Calculation results for crystals that contain boron, density of states near the Fermi level and mean nearest-neighbour distance

The table lists the density of states near the Fermi level and mean nearest-neighbour distance of 10 crystals that contain boron. All values were calculated with rSCAN in GPAW 26.7.0.

| crystal | structure | DOS within 0.2 eV of the Fermi level (states/eV per atom) | mean nearest-neighbour distance (Å) |
|---|---|---|---|
| B3AsN2 | P3m1 | 0.07 | 1.6310 |
| YB2 | P6/mmm | 0.29 | 2.1690 |
| LaB6 | Pm-3m | 0.12 | 1.8567 |
| Ti5NiSi2B | Amm2 | 0.85 | 2.3914 |
| ScB2 | P6/mmm | 0.28 | 2.0487 |
| HfB2 | P6/mmm | 0.10 | 2.0438 |
| AlB2 | P6/mmm | 0.12 | 1.9425 |
| TaB2 | P6/mmm | 0.32 | 1.9992 |
| ReB2 | P6_3/mmc | 0.20 | 1.9534 |
| YB6 | Pm-3m | 0.12 | 1.8197 |

For Ti5NiSi2B, the density of states near the Fermi level is 0.85 states/eV per atom. No other crystal here reaches that. At the other end stands B3AsN2, with 0.07 states/eV per atom. Where the mean nearest-neighbour distance is larger, the density of states near the Fermi level is mostly higher too. Check ScB2 and TaB2 for yourself. ScB2 has the larger mean nearest-neighbour distance (2.0487 Å, against 1.9992 Å for TaB2), yet its density of states near the Fermi level (0.28 states/eV per atom) is lower than that of TaB2 (0.32 states/eV per atom).